For 9 crystals of space group P4/nmm that contain oxygen, the effective hole mass and lattice parameter a given below were computed with VASP 6.6.1 at the rev-vdW-DF2 level.

```
crystal  hole mass (mₑ)  a (Å)
BaSnO2             1.76  4.369
MgPbO2             1.09  3.997
Bi2S2O             0.21  3.969
BiBrO              1.06  3.945
ZnPbO2             0.81  3.943
BiClO              1.16  3.913
ZnSnO2             0.68  3.887
MgGeO2             1.15  3.882
GeO                1.35  3.604
```

The largest lattice parameter a in the table, 4.369 Å, belongs to BaSnO2, and the smallest, 3.604 Å, to GeO. The effective hole mass and the lattice parameter a do not appear to be correlated in any systematic way for these crystals.